### Table of work function, surface energy and mean nearest-neighbour distance for films with (110) faces that contain indium

This table contains calculated values of the work function, surface energy and mean nearest-neighbour distance for 10 films with (110) faces that contain indium. The calculations were made with PBEsol in VASP.

| crystal | crystal structure | film | work function (eV) | surface energy (J/m²) | mean nearest-neighbour distance (Å) |
|---|---|---|---|---|---|
| Cr2In(110) | I4/mmm | 10.6 Å | 4.68 | 1.661 | 2.3921 |
| InP(110) | rock salt | 9.7 Å | 4.67 | 0.765 | 2.6588 |
| MnInNi2(110) | Heusler | 4.2 Å | 4.47 | 1.529 | 2.4671 |
| GaInPt(110) | half-Heusler | 10.9 Å | 4.46 | 1.009 | 2.6269 |
| InBi(110) | zinc blende | 7.1 Å | 4.24 | 0.341 | 2.9103 |
| In2Ge(110) | antifluorite | 9.5 Å | 4.21 | 0.485 | 2.9064 |
| In4Cu(110) | Ccce | 5.5 Å | 4.21 | 0.537 | 2.6442 |
| In4Au(110) | Ccce | 5.6 Å | 4.16 | 0.551 | 2.7765 |
| In(110) | bcc | 7.9 Å | 4.03 | 0.383 | 3.2201 |
| Li2InNi(110) | F-43m | 10.8 Å | 3.86 | 1.007 | 2.5676 |

Where the surface energy is higher, the mean nearest-neighbour distance is usually smaller. InP(110) does not follow this tendency. Compared with In4Cu(110), it has the higher surface energy (0.765 J/m² against 0.537 J/m²), but the larger mean nearest-neighbour distance (2.6588 Å against 2.6442 Å). The mean nearest-neighbour distance ranges from 2.3921 Å for Cr2In(110) to 3.2201 Å for In(110).